Density, formation energy and lattice parameter a for a set of crystals of space group P-4m2 that contain cobalt

The table lists the density, formation energy and lattice parameter a of 7 crystals of space group P-4m2 that contain cobalt. All values were calculated with LDA in VASP.

| crystal | density (g/cm³) | formation energy (eV/atom) | a (Å) |
|---|---|---|---|
| Co3Ni3Pt2 | 13.6 | -0.04 | 3.5699 |
| FeCoNi3Pt3 | 15.0 | -0.06 | 3.6393 |
| MnCoNi3Pt3 | 14.8 | -0.08 | 3.6477 |
| CoNi3PdPt3 | 15.4 | -0.03 | 3.6896 |
| Mg2Co3Ni3C2 | 6.9 | -0.19 | 3.7090 |
| La2CoAuSb4 | 8.8 | -0.68 | 4.3403 |
| TaNb3Co8 | 10.8 | -0.27 | 4.6585 |

TaNb3Co8 has the largest lattice parameter a in the table, 4.6585 Å. Co3Ni3Pt2 has the smallest lattice parameter a, 3.5699 Å. In most cases, the lattice parameter a is smaller where the formation energy is higher. This is a tendency, not a rule. Compare CoNi3PdPt3 and FeCoNi3Pt3. CoNi3PdPt3 has the higher formation energy, -0.03 eV/atom against -0.06 eV/atom. But its lattice parameter a is larger, 3.6896 Å against 3.6393 Å. 4 crystals in the table contain platinum. Their mean lattice parameter a is 3.6366 Å, against 4.2359 Å for the rest.